Each of the 6 point defects in crystals that contain zinc in the table has its distance to the site's neighbours and maximum atomic spin moment from a calculation with HISS, run in the unnamed code.

| crystal | crystal structure | defect | mean distance to neighbours (Å) | max. spin moment of an atom (μB) |
|---|---|---|---|---|
| ZnTe | wurtzite | P-doped, cell of 36 atoms | 2.810 | 0.489 |
| ZnS | wurtzite | Rh-doped, cell of 36 atoms | 2.403 | 2.015 |
| InGaZnO4 | R3m | Ag-doped, cell of 28 atoms | 2.170 | 0.907 |
| Cu2ZnSnS4 | I-4 | Fe-doped, cell of 32 atoms | 2.364 | 3.579 |
| ZnGeO3 | Pnma | P-doped, cell of 40 atoms | 2.273 | 0.390 |
| Cu2ZnSnSe4 | I-42m | Nb-doped, cell of 40 atoms | 2.477 | 0.759 |

Knowing the maximum atomic spin moment of a crystal here says little about its distance to the site's neighbours. P-doped ZnTe has the largest distance to the site's neighbours in the table, 2.810 Å, and Ag-doped InGaZnO4 has the smallest, at 2.170 Å.